# Change in volume per atom, substitution energy and distance to the site's neighbours of point defects in crystals that contain oxygen

Below are calculated change in volume per atom, substitution energy and distance to the site's neighbours for 16 point defects in crystals that contain oxygen. Method: SevenNet-l3i5, program: SevenNet.

```
crystal    crystal structure                      defect  change in volume (%)  substitution energy (eV)  mean distance to neighbours (Å)
MgZnO2                  R-3m   N-doped, cell of 28 atoms                 -0.20                     4.402                            2.114
MgO                rock salt   N-doped, cell of 54 atoms                  0.60                     5.179                            2.110
Ti2O               CdI2 type   N-doped, cell of 27 atoms                  0.60                     2.148                            2.145
ZrTiO4                  C2/m   N-doped, cell of 36 atoms                  0.40                     4.708                            1.992
La2Zr2O7               Fd-3m  Cl-doped, cell of 44 atoms                  4.15                     4.761                            2.687
HfO2                P4_2/nmc   N-doped, cell of 24 atoms                 -0.42                     5.224                            2.100
ZnAg2SiO4                 Pc  Cd-doped, cell of 32 atoms                  2.06                     0.870                            2.191
Hf2SiSnO8              I-4m2  Zr-doped, cell of 48 atoms                  0.21                    -4.688                            1.950
RuO2                P4_2/mnm   N-doped, cell of 24 atoms                  0.33                     2.774                            1.918
BaSrTi2O6               I4mm   F-doped, cell of 40 atoms                 -0.16                    -0.899                            2.206
GaHO2                 Pmn2_1  Mg-doped, cell of 32 atoms                 -0.09                    -0.172                            2.096
Y2CO                    R-3m  Cl-doped, cell of 28 atoms                  3.35                     2.895                            2.697
GeO2                P4_2/mnm   F-doped, cell of 24 atoms                  2.69                    -0.043                            2.098
SnSiO4                  Cmmm   N-doped, cell of 24 atoms                  0.66                     4.397                            1.759
ScInSi2O7                 C2  Sb-doped, cell of 33 atoms                  4.04                     5.734                            2.002
Al3GaO6                   R3  Zn-doped, cell of 40 atoms                  0.56                     2.357                            2.118
```

Change in volume per atom and substitution energy show no clear connection in this set of crystals. The substitution energy hardly differs between N-doped ZrTiO4 (4.708 eV) and Cl-doped La2Zr2O7 (4.761 eV), yet the change in volume per atom does: 0.40 % against 4.15 %. For the defect energies, atoms are exchanged with the pure elements, and the defects carry no charge.